This table holds calculated minimum direct gaps for 8 crystals of space group I4/mmm that contain chlorine. The calculations were done in GPAW at the HSE06@PBE level. Before these calculations, all structures were relaxed with PBE. One column, the mean atomic mass, comes from the formula rather than from the calculations.

\begin{tabular}{lrr}
\hline
crystal & minimum direct gap (eV) & mean atomic mass (u) \\
\hline
Na4MgTe2Cl2 & 2.1 & 49.15 \\
SrPb2Cl6 & 3.3 & 79.41 \\
CdPb2Cl6 & 3.7 & 82.17 \\
Rb5H4Cl & 3.8 & 46.68 \\
CsRb3Br2Cl2 & 5.6 & 77.50 \\
Sr2CaCl6 & 5.7 & 47.56 \\
Ba2CaCl6 & 6.0 & 58.60 \\
Cs2RbCl3 & 6.1 & 76.27 \\
\hline
\end{tabular}

We see no clear connection between the minimum direct gap and the mean atomic mass of these crystals. Compare CsRb3Br2Cl2 and Sr2CaCl6. Their minimum direct gap is close (5.6 eV against 5.7 eV), their mean atomic mass is not (77.50 u against 47.56 u). The minimum direct gap ranges from 2.1 eV for Na4MgTe2Cl2 to 6.1 eV for Cs2RbCl3.